# Calculated lattice parameter a and density of states near the Fermi level for crystals of space group P2/m

The table lists the lattice parameter a and density of states near the Fermi level of 16 crystals of space group P2/m, calculated with PBE+D3(BJ) in VASP.

| crystal | a (Å) | DOS within 0.2 eV of the Fermi level (states/eV per atom) |
|---|---|---|
| TaPtTe4 | 5.82 | 0.60 |
| ZrTiAs2Br2 | 6.13 | 0.42 |
| NbAlAs2Br2 | 6.26 | 0.48 |
| HfVSe4 | 5.93 | 0.46 |
| TaBiSe4 | 5.83 | 0.18 |
| NbAlP2I2 | 6.08 | 0.47 |
| TiMoS4 | 5.60 | 0.54 |
| VPtTe4 | 5.64 | 0.58 |
| HfVS4 | 5.59 | 0.46 |
| NbInP2I2 | 6.09 | 0.53 |
| NbAlBi2Cl2 | 6.59 | 0.64 |
| ScTaBi2Cl2 | 6.45 | 0.51 |
| TaSnTe4 | 6.28 | 0.42 |
| NbGaP2I2 | 6.10 | 0.53 |
| TaIrS4 | 5.58 | 0.25 |
| TiVSe2S2 | 5.74 | 0.57 |

At 0.64 states/eV per atom, the density of states near the Fermi level of NbAlBi2Cl2 is the highest in the table. At 0.18 states/eV per atom, that of TaBiSe4 is the lowest. Across these crystals, the density of states near the Fermi level varies without a clear dependence on the lattice parameter a. The lattice parameter a hardly separates HfVS4 (5.59 Å) from TaIrS4 (5.58 Å), while the density of states near the Fermi level does, with 0.46 states/eV per atom against 0.25 states/eV per atom.